The table lists the band gap and mean nearest-neighbour distance of 7 films with (11-20) faces, calculated with PBEsol in VASP 6.6.1.

```
crystal,crystal structure,film,band gap (eV),mean nearest-neighbour distance (Å)
MgO2(11-20),R-3m,4.8 Å,1.979,1.6495
NaSnN(11-20),P6_3mc,6.6 Å,0.775,2.1513
Li3Ag2(11-20),–,"8 Å, Ag at the surface",0.000,2.6204
InAlN2(11-20),R3m,8.3 Å,0.830,1.9151
Sn2PbTe2Se(11-20),P3m1,6.6 Å,0.338,2.8218
Al3P2N(11-20),P3m1,5.4 Å,0.717,2.0937
Al3CuAg(11-20),P3m1,8.4 Å,0.000,2.5244
```

The largest mean nearest-neighbour distance in the table belongs to Sn2PbTe2Se(11-20) (2.8218 Å), the smallest to MgO2(11-20) (1.6495 Å). The mean nearest-neighbour distance and the band gap broadly move in opposite directions: where the mean nearest-neighbour distance is larger, the band gap is mostly smaller. One counterexample is Sn2PbTe2Se(11-20), whose mean nearest-neighbour distance of 2.8218 Å is larger than that of Al3CuAg(11-20) (2.5244 Å), although its band gap, 0.338 eV, is larger than the 0.000 eV of Al3CuAg(11-20).